This table gathers calculated values of effective hole mass and minimum direct gap for 8 crystals of space group P-42m. The calculations used PBE and were run in VASP 6.6.1.

```
crystal        hole mass (mₑ)  minimum direct gap (eV)
GeSnC6                    0.4                      0.9
B4SbAs2P                  0.2                      1.0
In2HgS4                   0.5                      1.1
Al6GaBAs8                 0.2                      1.1
Li2HgI4                   0.7                      1.6
GaInB2N4                  0.5                      1.8
NaCa2LaTi4O12             1.8                      1.9
YAlGa2N4                  1.2                      2.0
```

The mean effective hole mass comes to 0.3 mₑ across the 3 crystals that contain boron, and to 0.9 mₑ across the others. Crystals with a larger effective hole mass tend to have a larger minimum direct gap as well. Compare GeSnC6 and Al6GaBAs8: the effective hole mass is larger for GeSnC6 (0.4 mₑ against 0.2 mₑ), while the minimum direct gap of GeSnC6 is smaller (0.9 eV against 1.1 eV).